**Calculated work function, mean nearest-neighbour distance, energy above the bulk and density of states near the Fermi level for single layers that contain oxygen**

The table below lists the work function, mean nearest-neighbour distance, energy above the bulk and density of states near the Fermi level of 6 single layers that contain oxygen, all calculated with PBE+D3(BJ) in the unnamed plane-wave code.

| crystal | work function (eV) | mean nearest-neighbour distance (Å) | energy above the bulk (J/m²) | DOS within 0.2 eV of the Fermi level (states/eV per atom) |
|---|---|---|---|---|
| FeCoO4 | 7.42 | 1.871 | 0.283 | 0.57 |
| CoNiO4 | 7.66 | 1.873 | 0.329 | 0.43 |
| NbO2 | 7.03 | 2.078 | 0.441 | 0.78 |
| VClO | 5.19 | 2.081 | 0.264 | 0.75 |
| VBrO | 4.92 | 2.134 | 0.286 | 0.78 |
| Ca2CuBr2O2 | 5.51 | 2.391 | 0.343 | 0.12 |

As a rule, though with exceptions, the mean nearest-neighbour distance is smaller where the work function is larger. This does not hold for CoNiO4 and FeCoO4, though: the work function of CoNiO4 is larger (7.66 eV compared with 7.42 eV), yet its mean nearest-neighbour distance is larger than that of FeCoO4 (1.873 Å compared with 1.871 Å). The work function runs from 4.92 eV for VBrO up to 7.66 eV for CoNiO4.